**Results for films that contain titanium: density of states near the Fermi level and work function**

For this sheet I ran WC calculations in SIESTA on 19 films that contain titanium. The table gives the resulting density of states near the Fermi level and work function. I did not relax the structures again, as this had been done beforehand with PBE.

| crystal | crystal structure | film | DOS within 0.2 eV of the Fermi level (states/eV per atom) | work function (eV) |
|---|---|---|---|---|
| TiH2(110) | – | 8 Å, Ti at the surface | 0.51 | 2.8 |
| TiVSi3Ge(100) | C2 | 6.3 Å | 0.70 | 4.2 |
| TiMo5(100) | P2/m | 8.3 Å | 0.97 | 3.4 |
| TiSi(010) | Cmmm | 6.3 Å | 0.76 | 3.4 |
| TiCrO4(010) | Cmmm | 13.0 Å | 0.29 | 6.0 |
| Lu2Ti3H10(110) | – | 8 Å, Lu at the surface | 0.47 | 1.3 |
| ZrTiSi2(100) | Pmn2_1 | 7.5 Å | 0.59 | 3.5 |
| TiTaSi4(110) | C2/m | 10.3 Å | 0.46 | 3.4 |
| TiN(110) | rock salt | 10.5 Å | 0.45 | 3.0 |
| Ti2Ag(001) | I4/mmm | 12.1 Å | 1.63 | 3.5 |
| TiTa2Si6(001) | C222 | 6.6 Å | 0.97 | 4.1 |
| Ti2N(100) | rutile | 7.4 Å | 1.22 | 2.5 |
| Ti3Si2C(100) | – | 10 Å, C at the surface | 0.44 | 2.3 |
| Ti2CN(11-20) | R-3m | 6.1 Å | 0.57 | 3.4 |
| TiNb3C2N2(11-20) | P-6m2 | 4.6 Å | 0.82 | 3.5 |
| HfTiSi2(010) | P2_1/m | 7.4 Å | 0.60 | 3.6 |
| TiFeSb4(100) | I422 | 10.0 Å | 0.71 | 4.6 |
| TiNbCN(110) | P4/mmm | 4.4 Å | 0.36 | 3.0 |
| Ti3CoPd2Ge3(010) | Amm2 | 22.9 Å | 0.76 | 3.7 |

Among these crystals, the work function of TiCrO4(010) is largest, at 6.0 eV, while that of Lu2Ti3H10(110) is smallest, at 1.3 eV. I looked for a connection between the density of states near the Fermi level and the work function but see none that is clear.